Below are the ionisation energy and band gap of 12 films that contain nitrogen. All values were calculated at the PBEsol level with VASP. Before these calculations, the structures were relaxed with a different method, PBE.

```
crystal         crystal structure                     film  ionisation energy (eV)  band gap (eV)
ScN(110)                rock salt                    9.6 Å                     3.4            0.4
ScAlN2(110)                P4/mmm                    4.3 Å                     3.6            1.0
YScInN3(11-20)               P3m1                   10.1 Å                     3.7            1.0
Sc2AlN3(10-10)              P-3m1                   13.4 Å                     4.0            0.8
Sc2GaN3(10-10)              P-3m1                   10.9 Å                     4.4            1.0
GeSnN2(010)                  Ima2                    7.8 Å                     4.7            1.1
AlN(110)              zinc blende                    4.7 Å                     5.2            1.5
Al2InN3(11-20)                  –  10 Å, In at the surface                     5.3            1.1
Al2PN(11-20)                 P3m1                    5.2 Å                     5.4            1.4
InN(11-20)               wurtzite                    7.2 Å                     5.4            0.5
GaN(10-10)               wurtzite                   13.9 Å                     5.8            1.4
BN(11-20)                wurtzite                    5.1 Å                     6.6            3.8
```

At the upper end of the band gap values is BN(11-20) with 3.8 eV. At the lower end is ScN(110) with 0.4 eV. On the whole, the band gap follows the ionisation energy: where the ionisation energy is higher, the band gap is usually larger too. An exception is InN(11-20): its ionisation energy (5.4 eV) is higher than that of GeSnN2(010) (4.7 eV), yet its band gap (0.5 eV) is smaller than that of GeSnN2(010) (1.1 eV). A comparison of Sc2AlN3(10-10) with ScAlN2(110) also runs against the trend. With 4.0 eV against 3.6 eV, Sc2AlN3(10-10) has the higher ionisation energy, but its band gap of 0.8 eV is smaller than that of ScAlN2(110), which is 1.0 eV.